The table below covers 10 crystals of space group P4/mmm and gives the Poisson's ratio and density of each. PET-MAD-S 1.6 calculations in UPET supply every value.

```
crystal    Poisson's ratio  density (g/cm³)
Al5InN6              0.219              5.0
TaRuCN               0.396             12.3
ZrAg                 0.391              8.3
Lu2SeS               0.302              9.2
Ti2TaMo3             0.394              9.6
CaPbF4               0.327              5.8
YHfRu2               0.315             10.6
CuGePF               0.289              5.2
Na2TiMoO6            0.255              4.1
Ba2SbI               0.272              4.9
```

The data show a tendency for the Poisson's ratio to follow the density, so crystals with a higher density mostly show a higher Poisson's ratio. Compare Lu2SeS with CaPbF4: Lu2SeS has a higher density (9.2 g/cm³ against 5.8 g/cm³), and still its Poisson's ratio is lower (0.302 against 0.327). YHfRu2 also breaks the tendency: its density of 10.6 g/cm³ is higher than the 8.3 g/cm³ of ZrAg, yet its Poisson's ratio of 0.315 is lower than the 0.391 of ZrAg.